The table below lists the densities of 9 crystals that contain iron, which I calculated with MACE-MPA-0 in MACE. The mean atomic mass in the table is not a result of the calculations. It follows directly from the formula.

| crystal | structure | density (g/cm³) | mean atomic mass (u) |
|---|---|---|---|
| FeIr2Sn3 | Cmmm | 11.4 | 132.7 |
| Fe2NiPt | C2/m | 11.8 | 91.4 |
| Fe3Co3PtW | P-4m2 | 12.2 | 90.4 |
| MnFeNi3Pd3 | P2/m | 9.5 | 75.8 |
| LaFeNi4 | P-6m2 | 8.1 | 71.6 |
| Fe2CoPd | Amm2 | 9.0 | 69.3 |
| AlInFe2Co4 | R-3m | 8.1 | 61.2 |
| FeCo3 | C2/m | 8.6 | 58.2 |
| Al2FeRuO6 | C2/m | 4.1 | 30.7 |

- If I compare two crystals from the table, the one with the higher mean atomic mass more often than not has the higher density.
- Compare FeIr2Sn3 and Fe3Co3PtW. The mean atomic mass is 132.7 u for FeIr2Sn3 and 90.4 u for Fe3Co3PtW, the density 11.4 g/cm³ and 12.2 g/cm³. Here the crystal with the higher mean atomic mass has the lower density, contrary to the trend.
- Although the atoms of FeIr2Sn3 are heavier, it is less dense than Fe3Co3PtW. The reason is that they take up more room, 19.3 Å³ per atom against 12.3 Å³.
- Of the crystals in the table, Fe3Co3PtW has the highest density (12.2 g/cm³) and Al2FeRuO6 the lowest (4.1 g/cm³).